What follows is a table of 9 crystals that contain gallium. The band gaps in it were calculated at the PBEsol level with CP2K. Before these calculations, the structures had been relaxed with a different method, PBE. The mean atomic mass isn't a calculated result. It follows directly from the chemical formula.

| crystal | band gap (eV) | mean atomic mass (u) |
|---|---|---|
| GaInP2 (Pca2_1) | 0.84 | 62 |
| GaAlAs2 (Pmn2_1) | 0.75 | 62 |
| Lu3Ga5Ni (P-62m) | 0.00 | 104 |
| ScGaSi2O7 (C2) | 3.85 | 26 |
| Ga4Sb3As (P3m1) | 0.00 | 90 |
| Al5GaP6 (Pmm2) | 1.50 | 33 |
| Al5GaAs2P4 (Pm) | 1.36 | 40 |
| Al2GaInN4 (P4mm) | 0.00 | 37 |
| AlGa5Sb6 (C222) | 0.00 | 92 |

There is a general tendency for the band gap to be smaller when the mean atomic mass is higher, but it is a tendency, not a strict rule. For GaInP2 and Al2GaInN4, the mean atomic mass is 62 u and 37 u, and the band gap is 0.84 eV and 0.00 eV. Here the crystal with the higher mean atomic mass has the larger band gap, against the tendency.

A word of caution: this kind of calculation says nothing about whether each crystal can actually be made, and some are known only on paper.